### Properties of crystals of space group P-4m2: mean nearest-neighbour distance, effective electron mass and minimum direct gap

Listed here are 13 crystals of space group P-4m2 with their mean nearest-neighbour distance, effective electron mass and minimum direct gap. The values were calculated with LDA, using VASP. Mean atomic masses are derived from the formulae, not from the calculations.

```
crystal,mean nearest-neighbour distance (Å),electron mass (mₑ),minimum direct gap (eV),mean atomic mass (u)
AlB3N4,1.61,0.47,3.4,14.43
AlBN2,1.68,0.42,3.0,16.45
Hf3TiO8,2.01,1.18,2.3,59.28
Hf3SnO8,2.04,0.45,2.8,65.18
CaZnO2,2.06,0.33,2.0,34.36
ZrHfO4,2.06,0.77,4.3,55.62
AlBP2,2.10,0.43,0.6,24.93
SiPbS4,2.34,0.15,0.5,60.59
CdZnS2,2.36,0.14,1.4,60.48
Al6AsP5,2.37,0.31,1.3,32.64
Al2AsP,2.39,0.29,1.3,39.96
Al3GaSb4,2.64,0.14,0.8,79.71
InAlSb2,2.70,0.04,0.6,96.33
```

Crystals with a larger mean nearest-neighbour distance tend to have a smaller effective electron mass, although the relation is not strict. One exception is ZrHfO4: its mean nearest-neighbour distance of 2.06 Å is larger than the 1.68 Å of AlBN2, but its effective electron mass, 0.77 mₑ, is larger than that of AlBN2, 0.42 mₑ. Hf3TiO8 and Hf3SnO8 have almost the same mean nearest-neighbour distance (2.01 Å and 2.04 Å), but their effective electron masses differ clearly: 1.18 mₑ against 0.45 mₑ. Among the entries, 3 crystals contain hafnium. Their mean effective electron mass is 0.80 mₑ, while that of the others is 0.27 mₑ.